Young's modulus and volume per atom of crystals that contain sulfur

This update covers 9 crystals that contain sulfur, with the Young's modulus and volume per atom of each calculated with PET-OMat-S in UPET.

```
crystal	Young's modulus (GPa)	volume per atom (Å³)
HfTiS4 (Pc)	106.68	18.73
Al2CuAgS4 (I-4)	69.91	20.10
Na6SiS (P-6m2)	11.60	25.67
Ga2S3 (R-3c)	62.63	18.77
PdPtTe2S2 (P2/m)	59.62	22.88
GeSeS (Imma)	59.78	21.76
Cd10Te3Se5S2 (Pm)	39.76	30.96
MgPb2S3 (P-3m1)	75.59	23.86
TiSiS4 (I4_1/amd)	103.59	19.69
```

Where the volume per atom is larger, the Young's modulus is usually lower. MgPb2S3 and Ga2S3 go against this. The volume per atom of MgPb2S3 is larger (23.86 Å³ versus 18.77 Å³), but its Young's modulus, 75.59 GPa, is higher than the 62.63 GPa of Ga2S3. As a caveat, this kind of calculation does not show which of these crystals can be made, and some exist only on paper.